We calculated the lattice parameter a and density of 11 crystals of the Cu3Au type with MEAM, using LAMMPS 22 Jul 2025. The table shows the results. The column for mean atomic mass follows from the formula of each crystal and does not depend on the calculations.

| crystal | mean atomic mass (u) | a (Å) | density (g/cm³) |
|---|---|---|---|
| TiAl3 | 32.2 | 4.03 | 3.3 |
| Al3Co | 35.0 | 3.81 | 4.2 |
| AlNi3 | 50.8 | 3.57 | 7.4 |
| Fe3Ni | 56.6 | 3.61 | 8.0 |
| MnNi3 | 57.8 | 3.56 | 8.5 |
| MnCo3 | 57.9 | 3.55 | 8.6 |
| Fe3Pd | 68.5 | 3.71 | 8.9 |
| NiCu3 | 62.3 | 3.59 | 8.9 |
| Fe3Pt | 90.7 | 3.69 | 11.9 |
| Ni3Pt | 92.8 | 3.63 | 12.9 |
| AlPt3 | 153.1 | 3.87 | 17.5 |

The lattice parameter a does not follow the mean atomic mass in any clear way for these crystals. On average, the lattice parameter a is 3.82 Å for the 4 crystals that contain aluminium and 3.62 Å for the rest. The lattice parameter a does not change in one direction along the series Fe3Ni 3.61 Å, Fe3Pd 3.71 Å, Fe3Pt 3.69 Å, although only one element moves down its group.